Results on effective electron mass and band gap for crystals that contain cadmium

Calculations with Quantum ESPRESSO 7.5 at the PBEsol level have now been completed for 10 crystals that contain cadmium, and the table gives their effective electron mass and band gap. As input, the calculations used structures previously relaxed with PBE. The mean atomic mass is not a calculated result but follows from the formula.

| crystal | structure | mean atomic mass (u) | electron mass (mₑ) | band gap (eV) |
|---|---|---|---|---|
| MgZnCdS3 | P3m1 | 49.71 | 0.170 | 1.47 |
| Li2CdSiO4 | C222_1 | 27.30 | 0.474 | 2.78 |
| MgZnCd2Te3Se | Pm | 97.03 | 0.083 | 0.79 |
| Zn4CdS5 | R3m | 53.42 | 0.149 | 1.36 |
| CdF2 | Pbcn | 50.14 | 0.413 | 2.77 |
| MgZn5Cd2Se8 | P3m1 | 75.49 | 0.082 | 0.75 |
| Zn2Cd2Te3Se | Pmm2 | 102.17 | 0.052 | 0.49 |
| MgZnCdTe3 | P3m1 | 97.48 | 0.086 | 0.81 |
| Sc2CdO4 | spinel | 38.05 | 0.346 | 2.65 |
| MgCdS2 | R-3m | 50.21 | 0.282 | 1.26 |

At 2.78 eV, the band gap of Li2CdSiO4 is the largest in the set, while Zn2Cd2Te3Se comes lowest with 0.49 eV. Looking across the table, effective electron mass and band gap tend to rise together, although the trend is not strict. For MgCdS2 and MgZnCdS3, things go the other way: MgCdS2 leads in effective electron mass with 0.282 mₑ against 0.170 mₑ, but its band gap is smaller, at 1.26 eV compared with 1.47 eV.